Below are the elastic constant C11 and Debye temperature of 7 crystals that contain arsenic. All values were calculated with PBEsol, using the unnamed code.

```
crystal	C11 (GPa)	elastic Debye temperature (K)
AlInAs2 (I-42d)	93	295.73
Ca2AsH (P4/mmm)	100	393.01
InSbAsN (P3m1)	100	218.88
Y3Sc2InAs6 (P3m1)	145	323.89
GaBAs2 (P3m1)	167	421.41
NiAs2 (Pa-3)	277	394.83
TiAs (rock salt)	309	433.12
```

The highest Debye temperature belongs to TiAs (433.12 K), the lowest Debye temperature to InSbAsN (218.88 K). A higher Debye temperature generally goes with a higher elastic constant C11. Compare AlInAs2 with InSbAsN: the Debye temperature is 295.73 K and 218.88 K, so AlInAs2 has the higher Debye temperature. The elastic constant C11 of AlInAs2 (93 GPa) is nevertheless lower than that of InSbAsN (100 GPa). Of the crystals in the table, 3 contain indium. Their mean Debye temperature is 279.50 K, against 410.59 K for the remaining ones. Ca2AsH and NiAs2 have nearly the same Debye temperature (393.01 K and 394.83 K) but clearly different values of elastic constant C11 (100 GPa and 277 GPa).